Listed are 20 crystals of space group P4/mmm together with their density, mean nearest-neighbour distance and formation energy. The values were calculated in VASP 6.6.1 with PBE. No calculation enters the mean atomic mass, which is determined by the formula of each crystal.

| crystal | density (g/cm³) | mean nearest-neighbour distance (Å) | formation energy (eV/atom) | mean atomic mass (u) |
|---|---|---|---|---|
| InCuAu2 | 13.547 | 2.89 | -0.080 | 143.1 |
| CaCuSe2 | 4.620 | 2.61 | -0.899 | 65.4 |
| SmY2ClO4 | 5.032 | 2.37 | -3.127 | 53.5 |
| Zn4Ni5Si | 8.085 | 2.48 | -0.310 | 58.3 |
| AlFeNi2 | 7.053 | 2.50 | -0.307 | 50.1 |
| RbKIBr | 3.039 | 3.54 | -1.703 | 82.8 |
| La2AlRuO6 | 7.036 | 2.08 | -2.640 | 50.2 |
| La2MnAl8 | 4.063 | 2.86 | -0.265 | 49.9 |
| BaIn4Si3 | 5.352 | 2.87 | 0.020 | 85.1 |
| Sr2ZnOsO6 | 6.697 | 2.11 | -1.823 | 52.7 |
| TiGaCu6 | 7.968 | 2.60 | -0.035 | 62.4 |
| RbLaSn2O6 | 6.581 | 2.22 | -2.088 | 55.8 |
| Al4CuPd | 4.514 | 2.54 | -0.257 | 46.3 |
| LiTi2BiO6 | 5.754 | 2.09 | -2.356 | 40.8 |
| InAgSe | 5.747 | 2.80 | 0.045 | 100.6 |
| La2PdSiO6 | 6.892 | 2.03 | -2.383 | 50.8 |
| GaCuTeSe | 6.708 | 2.74 | -0.143 | 85.0 |
| NbCoRu2 | 10.596 | 2.70 | -0.147 | 88.5 |
| Ba2ScNbO6 | 5.858 | 2.19 | -3.071 | 50.9 |
| Ba2TaAlSe6 | 5.893 | 2.74 | -1.149 | 95.6 |

The density does not appear to follow the mean nearest-neighbour distance in any systematic way for the crystals listed here. For NbCoRu2 and Ba2TaAlSe6 the mean nearest-neighbour distance is nearly identical (2.70 Å and 2.74 Å), while the density differs noticeably (10.596 g/cm³ and 5.893 g/cm³).